Table of maximum shift of a host atom, outward shift of the neighbours and density of states near the Fermi level: point defects in crystals that contain oxygen

We calculated the maximum shift of a host atom, outward shift of the neighbours and density of states near the Fermi level of 7 point defects in crystals that contain oxygen with PBEsol, using the unnamed code. The results are collected in the table.

| crystal | crystal structure | defect | max. shift of a host atom (Å) | mean outward shift of neighbours (Å) | DOS within 0.4 eV of the Fermi level (states/eV per atom) |
|---|---|---|---|---|---|
| Zr4O | R-3 | O vacancy (site 1 of 2), cell of 29 atoms | 0.0 | 0.010 | 0.74 |
| BaIr2O6 | P-31m | O vacancy, cell of 26 atoms | 0.2 | -0.073 | 0.61 |
| WSnO4 | I4_1md | W vacancy, cell of 23 atoms | 0.6 | 0.316 | 0.17 |
| La3AlO | Pm-3m | Al vacancy, cell of 39 atoms | 0.0 | 0.043 | 0.75 |
| NbVO4 | P2_1 | Nb vacancy, cell of 35 atoms | 0.3 | 0.154 | 0.33 |
| Hf2CO | R-3m | Hf vacancy, cell of 27 atoms | 0.2 | 0.108 | 0.25 |
| Ag2P2O7 | C2/m | O vacancy (site 3 of 3), cell of 32 atoms | 1.2 | -0.447 | 0.30 |

There is a tendency for the maximum shift of a host atom to be smaller when the density of states near the Fermi level is higher. Compare the Nb vacancy in NbVO4 with the Hf vacancy in Hf2CO. The density of states near the Fermi level of the Nb vacancy in NbVO4 is higher (0.33 states/eV per atom against 0.25 states/eV per atom), while its maximum shift of a host atom is larger (0.3 Å against 0.2 Å), contrary to the tendency.